Computed maximum zone-centre phonon frequency without LO shift and elastic constant C11 of crystals of four elements

Calculated maximum zone-centre phonon frequency without LO shift and elastic constant C11 are given here for 10 crystals of four elements. The method is SevenNet-l3i5, and the program is SevenNet.

| crystal | max. phonon at Γ, no LO shift (cm⁻¹) | C11 (GPa) |
|---|---|---|
| La2TiZnO6 (Fm-3m) | 791 | 247.75 |
| NaLaTi2O6 (P4/mmm) | 752 | 300.25 |
| TiTa2V2C5 (I4/mmm) | 729 | 532.66 |
| Ba2TiMnO6 (Fm-3m) | 612 | 242.92 |
| MgZn3GeO6 (R3m) | 582 | 87.98 |
| InAg2BS4 (I-4) | 556 | 85.12 |
| Ni3PdPt2Si6 (P4mm) | 447 | 194.78 |
| Fe3NiPtIr (P4mm) | 355 | 194.03 |
| Fe3CoNiPt (P4mm) | 310 | 185.79 |
| AlAgTeS (R3m) | 288 | 84.94 |

At 791 cm⁻¹, La2TiZnO6 has the highest maximum zone-centre phonon frequency without LO shift in the table. At the other end stands AlAgTeS, with 288 cm⁻¹. Where the maximum zone-centre phonon frequency without LO shift is higher, the elastic constant C11 is usually higher too. The tendency fails for La2TiZnO6 and TiTa2V2C5. The maximum zone-centre phonon frequency without LO shift is 791 cm⁻¹ for La2TiZnO6 and 729 cm⁻¹ for TiTa2V2C5. The elastic constant C11 is 247.75 GPa for La2TiZnO6 and 532.66 GPa for TiTa2V2C5, so that of La2TiZnO6 is lower. The tendency also fails for MgZn3GeO6 and Ni3PdPt2Si6. MgZn3GeO6 has the higher maximum zone-centre phonon frequency without LO shift, with 582 cm⁻¹ compared with 447 cm⁻¹. Its elastic constant C11 of 87.98 GPa is nonetheless lower than the value of 194.78 GPa for Ni3PdPt2Si6. Split the table by whether the crystals contain titanium. The 4 that do have a mean maximum zone-centre phonon frequency without LO shift of 721 cm⁻¹. The others have a mean of 423 cm⁻¹.